For 13 films that contain silicon, density of states near the Fermi level and work function were calculated with optB88-vdW in CP2K. The table sums up what came out. Structural relaxation was done separately and earlier, with r2SCAN.

```
crystal	crystal structure	film	DOS within 0.2 eV of the Fermi level (states/eV per atom)	work function (eV)
TiRu2Si(110)	Heusler	18.9 Å	0.240	4.604
TaSiC2(11-20)	R3m	4.8 Å	0.275	4.720
BaPt4Si4(001)	I4/m	9.2 Å	0.366	4.228
NiSi(100)	Pmmn	8.8 Å	0.386	4.859
HfMo2Si6(001)	C222	13.0 Å	0.394	4.500
Sc2Pt3Si2(010)	Pbam	13.0 Å	0.416	3.774
HfReSi(10-10)	P-62m	12.0 Å	0.478	4.525
WSiGe(100)	I4mm	8.1 Å	0.543	4.918
ZrWSi2(010)	Pmc2_1	10.0 Å	0.556	3.784
TiSi2(110)	Fddd	8.2 Å	0.580	4.213
WMoSi4(110)	P4/mmm	6.8 Å	0.616	4.535
VWSi4(010)	Cmmm	7.8 Å	0.620	4.451
MgIr2Si(110)	Heusler	4.2 Å	0.732	4.623
```

We could not find any clear link between density of states near the Fermi level and work function in these results. The work function is largest for WSiGe(100), at 4.918 eV, and smallest for Sc2Pt3Si2(010), at 3.774 eV.